# Calculated lattice thermal conductivity at 300 K, minimum optical phonon frequency and static permittivity of crystals that contain magnesium

The lattice thermal conductivity at 300 K, minimum optical phonon frequency and static permittivity given here for 13 crystals that contain magnesium were calculated, with PBEsol as the method and VASP 6.6.1 as the code.

```
crystal                    lattice thermal conductivity at 300 K (W/(m K))  min. optical phonon at Γ (cm⁻¹)  static relative permittivity
Mg3P2 (P-3m1)                                                         3.03                            162.3                            21
RbMgF3 (cubic perovskite)                                             4.98                            146.3                             6
MgSe (NiAs type)                                                      4.99                            125.8                            15
MgAl2Se4 (spinel)                                                     6.95                             81.8                            12
MgZn2O3 (P-3m1)                                                       7.60                            119.7                            19
Mg3Zn2O5 (R-3m)                                                       9.47                             91.6                            15
MgS2 (Pa-3)                                                           9.98                            113.4                             9
LiMgP (half-Heusler)                                                 11.04                            307.2                            11
MgZnO2 (Pmmn)                                                        11.86                            132.2                            16
MgBeSe2 (P3m1)                                                       15.22                             66.6                             8
Mg3ZnO4 (Pm-3m)                                                      22.41                            182.2                            13
MgSiO3 (R-3)                                                         23.81                            282.5                             9
MgMoN2 (P6_3/mmc)                                                    54.44                            122.5                            15
```

Mg3P2 has the highest static permittivity in the table, 21, and RbMgF3 the lowest, 6. For these crystals, knowing the lattice thermal conductivity at 300 K tells you little about the static permittivity. The lattice thermal conductivity at 300 K barely separates RbMgF3 and MgSe, at 4.98 W/(m K) and 4.99 W/(m K). The static permittivity does: 6 against 15. Averaged over the 4 crystals that contain zinc, the static permittivity is 16. For the rest it is 12.